Bulk modulus, shear modulus, Poisson's ratio and mean nearest-neighbour distance for a set of crystals of two elements

The values of bulk modulus, shear modulus, Poisson's ratio and mean nearest-neighbour distance in this table are calculated, not measured. They come from MACE-MPA-0+D3(BJ) runs in MACE 0.3.16 for 8 crystals of two elements.

| crystal | structure | bulk modulus (GPa) | shear modulus (GPa) | Poisson's ratio | mean nearest-neighbour distance (Å) |
|---|---|---|---|---|---|
| TiO2 | fluorite | 256 | 97.16 | 0.331 | 2.0780 |
| RuAs2 | Pnnm | 185 | 113.76 | 0.245 | 2.4325 |
| BSb | zinc blende | 140 | 56.65 | 0.322 | 2.2805 |
| AlSb | wurtzite | 59 | 24.45 | 0.318 | 2.6575 |
| InSb | zinc blende | 45 | 16.92 | 0.333 | 2.8261 |
| InS | R-3m | 38 | 23.52 | 0.245 | 2.5332 |
| ZrSe2 | CdI2 type | 30 | 23.36 | 0.192 | 2.6913 |
| InSe | P6_3/mmc | 30 | 14.24 | 0.294 | 2.6596 |

The shear modulus is highest for RuAs2, with 113.76 GPa. It is lowest for InSe, with 14.24 GPa. Crystals with a higher bulk modulus mostly have a higher shear modulus as well. The tendency has exceptions. TiO2 has a higher bulk modulus than RuAs2, at 256 GPa against 185 GPa. Yet its shear modulus is lower, at 97.16 GPa against 113.76 GPa. Split the table into the 3 crystals that contain indium and the rest. The mean shear modulus is 18.23 GPa for the first group and 63.08 GPa for the second.